I have now computed density and band gap for 6 crystals that contain oxygen with vdW-DF-C09, running SIESTA, and the results are collected in the following table.

\begin{tabular}{lrrr}
\hline
crystal & structure & density (g/cm³) & band gap (eV) \\
\hline
Hg2O & Pn-3m & 10.41 & 0.0 \\
BaSnO3 & cubic perovskite & 7.06 & 0.3 \\
GeSnO2 & P4mm & 5.87 & 0.6 \\
Au2O3 & Fdd2 & 11.24 & 0.7 \\
SnPbO2 & Cmc2\_1 & 8.51 & 1.3 \\
Ba2ZrTiO6 & Amm2 & 6.08 & 2.7 \\
\hline
\end{tabular}

Au2O3 comes out with the highest density in the table, 11.24 g/cm³, while the lowest density, 5.87 g/cm³, belongs to GeSnO2. Knowing the density of a crystal here tells me little about its band gap. I split the table: the mean density is 7.15 g/cm³ for the 3 crystals that contain tin and 9.24 g/cm³ for the remaining ones.